Calculated values of electronic permittivity and elastic constant C12 across crystals with the half-Heusler structure

The table below collects the electronic permittivity and elastic constant C12 for 11 crystals with the half-Heusler structure. Every value comes from a PBEsol calculation carried out in VASP.

```json
[
  {"crystal": "CsKS", "electronic relative permittivity": 3.42, "C12 (GPa)": 11},
  {"crystal": "NaSrAs", "electronic relative permittivity": 6.55, "C12 (GPa)": 17},
  {"crystal": "NaSrSb", "electronic relative permittivity": 6.80, "C12 (GPa)": 16},
  {"crystal": "ZrNF", "electronic relative permittivity": 6.83, "C12 (GPa)": 103},
  {"crystal": "LiMgP", "electronic relative permittivity": 7.02, "C12 (GPa)": 27},
  {"crystal": "LiZnP", "electronic relative permittivity": 9.99, "C12 (GPa)": 38},
  {"crystal": "ZrPtSi", "electronic relative permittivity": 16.15, "C12 (GPa)": 133},
  {"crystal": "TiCoP", "electronic relative permittivity": 18.11, "C12 (GPa)": 135},
  {"crystal": "HfPdGe", "electronic relative permittivity": 18.53, "C12 (GPa)": 125},
  {"crystal": "TiCoSb", "electronic relative permittivity": 19.84, "C12 (GPa)": 92},
  {"crystal": "NbFeBi", "electronic relative permittivity": 26.20, "C12 (GPa)": 95}
]
```

Of all entries, NbFeBi has the highest electronic permittivity, at 26.20, while CsKS has the lowest electronic permittivity, at 3.42. The elastic constants C12 and electronic permittivities in the table broadly rise together, so that a crystal with a higher elastic constant C12 usually also has a higher electronic permittivity.

One departure from this trend is ZrPtSi: its elastic constant C12 of 133 GPa is higher than that of TiCoSb (92 GPa), yet its electronic permittivity, 16.15, is lower than the 19.84 of TiCoSb. Another case of this kind involves TiCoP and NbFeBi. With 135 GPa, the elastic constant C12 of TiCoP is higher than the 95 GPa found for NbFeBi, and yet the electronic permittivity of TiCoP (18.11) is lower than that of NbFeBi (26.20).